For 8 crystals with the cubic perovskite structure we calculated the lattice parameter a and shear modulus with SevenNet-0, using SevenNet, and the results are collected in the following table.

\begin{tabular}{lrr}
\hline
crystal & a (Å) & shear modulus (GPa) \\
\hline
RbZnF3 & 4.19 & 31.0 \\
KNiF3 & 4.07 & 33.2 \\
BaGeO3 & 3.98 & 92.8 \\
TaZnO3 & 4.00 & 56.9 \\
CsMnH3 & 4.08 & 31.4 \\
CaTiO3 & 3.89 & 97.7 \\
CaRuO3 & 3.93 & 40.9 \\
RbMnH3 & 3.99 & 28.3 \\
\hline
\end{tabular}

As a rule of thumb for this table, the lattice parameter a is smaller in crystals whose shear modulus is higher. Not every pair fits. KNiF3 has a shear modulus of 33.2 GPa and RbMnH3 one of 28.3 GPa, so the shear modulus of KNiF3 is higher, but the lattice parameter a of KNiF3 is larger: 4.07 Å, compared with 3.99 Å for RbMnH3.